**Calculated transverse speed of sound and elastic constant C11 for crystals that contain mercury**

All values of transverse speed of sound and elastic constant C11 in this table come from Stillinger-Weber calculations performed with LAMMPS 22 Jul 2025 on 11 crystals that contain mercury.

```
crystal	structure	transverse speed of sound (km/s)	C11 (GPa)
HgTe	zinc blende	1.34	57
CdHg2Te2S	P3m1	1.60	76
Zn2HgTe2Se	I-4m2	1.77	76
Zn2HgTe2S	P3m1	1.88	104
Hg5Se2S3	I-4m2	1.66	93
Cd7HgSe8	P3m1	2.20	95
Zn2CdHgS4	R3m	2.46	135
HgCdSe2	P-4m2	1.87	88
ZnHgSe2	P-4m2	1.78	98
ZnHg3S4	P6_3mc	1.77	102
Zn2CdHgTe4	I-4	1.71	67
```

Crystals with a higher elastic constant C11 tend to have a higher transverse speed of sound as well. One deviation concerns Hg5Se2S3 and Zn2HgTe2Se, where the elastic constant C11 is higher for Hg5Se2S3 (93 GPa, compared with 76 GPa for Zn2HgTe2Se) but the transverse speed of sound of Hg5Se2S3 (1.66 km/s) is lower than that of Zn2HgTe2Se (1.77 km/s). The 5 crystals that contain tellurium have a mean transverse speed of sound of 1.66 km/s, compared with 1.96 km/s for the rest.